## Calculated elastic constant C11 and band gap of crystals that contain sodium

In the table that follows, each of 6 crystals that contain sodium is listed with its elastic constant C11 and band gap, as calculated in the unnamed code with PBEsol.

| crystal | structure | C11 (GPa) | band gap (eV) |
|---|---|---|---|
| Na3CrI6 | P-31c | 20.34 | 1.5 |
| NaSbSe2 | R-3m | 81.52 | 0.6 |
| Na3CrF6 | P-31c | 65.09 | 2.5 |
| Na6MnCl8 | Fm-3m | 45.03 | 2.4 |
| NaBiO3 | R3c | 181.01 | 0.6 |
| NaCrS2 | R-3m | 139.76 | 0.9 |

There is a general tendency for the elastic constant C11 to be lower in crystals whose band gap is larger, even if not every pair follows it. A case that runs against it is Na3CrF6, whose band gap of 2.5 eV exceeds the 1.5 eV of Na3CrI6, while its elastic constant C11 of 65.09 GPa is higher than the value for Na3CrI6, 20.34 GPa. Of all the crystals in the table, NaBiO3 has the highest elastic constant C11, 181.01 GPa, and Na3CrI6 the lowest, 20.34 GPa.